Logged here are 13 crystals with the bcc structure with their lattice parameter a and density, computed at the PET-MAD-S 1.6 level using UPET 0.3.1.

```
crystal  a (Å)  density (g/cm³)
Ni       2.752             9.35
Al       3.191             2.76
Sb       3.772             7.54
Ti       3.260             4.59
Pb       3.969            11.00
Sn       3.763             7.40
Cr       2.839             7.55
Ta       3.310            16.58
Si       3.046             3.30
Pt       3.156            20.61
Au       3.291            18.35
K        5.322             0.86
Cu       2.842             9.20
```

For density, the extremes are Pt at 20.61 g/cm³ and K at 0.86 g/cm³, the former being the highest and the latter the lowest in the set. As far as this table goes, knowing the lattice parameter a of a crystal tells one little about its density. Although the lattice parameter a of Ti (3.260 Å) is close to that of Ta (3.310 Å), the density is quite different, 4.59 g/cm³ for Ti and 16.58 g/cm³ for Ta.